Calculated band gap and minimum optical phonon frequency of crystals that contain oxygen

Listed are 12 crystals that contain oxygen and their band gap and minimum optical phonon frequency. The calculations used PBEsol and were carried out in the unnamed plane-wave code.

```
crystal     structure  band gap (eV)  min. optical phonon at Γ (cm⁻¹)
Ag2O            Pn-3m           0.00                            42.69
Ti2SnPb3O9       Cmmm           2.34                          -149.49
TiSiO4          F-43m           4.14                            28.43
Ga4CN2O         I-42m           1.56                           164.20
Zr3NbO8          Pmmm           0.00                          -172.49
Ba2TiPbO6        Amm2           0.80                            75.84
SrCaNb2O6       Fm-3m           0.00                          -153.19
ScAl2InO6       P-3m1           2.92                           109.99
Hf3GeO8          Cmmm           2.46                            76.93
La2MgHfO6          R3           4.35                            25.39
CaIr2O6         P-31m           0.00                           157.11
Ba2ZrSnO6       Fm-3m           4.16                            35.03
```

Sorted by band gap, the crystals show no orderly pattern in their minimum optical phonon frequencies. Read a negative frequency in the table as an imaginary one. Its presence means this form of the structure is not stable.